Calculated maximum shift of a host atom and gap between filled and empty levels of oxygen interstitials

The values in this table are calculated maximum shift of a host atom and gap between filled and empty levels for 11 oxygen interstitials, obtained with PBE+D3(BJ) as implemented in VASP.

```
crystal     crystal structure                            defect  max. shift of a host atom (Å)  gap between filled and empty levels (eV)
BiSb3Te6                  R3m  O interstitial, cell of 31 atoms                          0.528                                      0.18
TiSnSeS3                 P3m1  O interstitial, cell of 25 atoms                          0.791                                      0.24
Bi3SbTe5S                  Cm  O interstitial, cell of 31 atoms                          0.542                                      0.26
ZrSe2               CdI2 type  O interstitial, cell of 28 atoms                          0.958                                      0.36
TiSn3Se3S5               P3m1  O interstitial, cell of 37 atoms                          1.223                                      0.49
WMoS4                     R3m  O interstitial, cell of 25 atoms                          0.456                                      0.53
W2Se3S                   P3m1  O interstitial, cell of 25 atoms                          0.104                                      0.70
WMoSe2S2                P-6m2  O interstitial, cell of 25 atoms                          1.388                                      0.71
WSe2                 P6_3/mmc  O interstitial, cell of 25 atoms                          0.097                                      0.78
W2MoS6                     Cm  O interstitial, cell of 28 atoms                          0.803                                      0.82
SeS                        P2  O interstitial, cell of 25 atoms                          0.446                                      0.85
```

Here the gap between filled and empty levels shows no consistent relation to the maximum shift of a host atom. The O interstitial in SeS has the largest gap between filled and empty levels, 0.85 eV, while the O interstitial in BiSb3Te6 has the smallest, 0.18 eV.